Properties of crystals of three elements: minimum direct gaps

This table gives calculated minimum direct gaps for 14 crystals of three elements. The calculations used PBEsol and were run in SIESTA. Structural relaxation preceded the calculations and was carried out with r2SCAN. As a quantity determined by the formula, the mean atomic mass is not among the calculated results.

\begin{tabular}{lrr}
\hline
crystal & minimum direct gap (eV) & mean atomic mass (u) \\
\hline
Si3CO8 (P3m1) & 5.19 & 19 \\
Si3SnO8 (P3m1) & 3.25 & 28 \\
CaZrO3 (Cm) & 3.07 & 36 \\
LiMnF3 (R-3) & 2.88 & 24 \\
Sc5Al3N8 (P-6m2) & 1.90 & 26 \\
Nb8Ag2O21 (C2/m) & 1.75 & 42 \\
PtSnS4 (P-4m2) & 1.52 & 74 \\
ScBiO3 (R3m) & 1.41 & 60 \\
ZrSi3C4 (P3m1) & 1.14 & 28 \\
Sc4In3N7 (C2/m) & 0.90 & 44 \\
Cu3AsSe3 (R3c) & 0.83 & 72 \\
ZrGeO4 (Pmmm) & 0.79 & 38 \\
Cd2SeS (P3m1) & 0.75 & 84 \\
Al3In5N8 (P3m1) & 0.60 & 48 \\
\hline
\end{tabular}

In most cases, a crystal with a larger minimum direct gap than another has the lower mean atomic mass of the two. The tendency does not hold for PtSnS4 and ZrGeO4: PtSnS4 has the larger minimum direct gap of the two, 1.52 eV against 0.79 eV, but its mean atomic mass, 74 u, is higher than that of ZrGeO4, 38 u. The comparison of Nb8Ag2O21 with ZrSi3C4 also runs against the tendency. With a minimum direct gap of 1.75 eV, compared with 1.14 eV for ZrSi3C4, Nb8Ag2O21 has the larger minimum direct gap of the two, but its mean atomic mass is higher: 42 u against 28 u. The largest minimum direct gap belongs to Si3CO8 (5.19 eV), the smallest to Al3In5N8 (0.60 eV).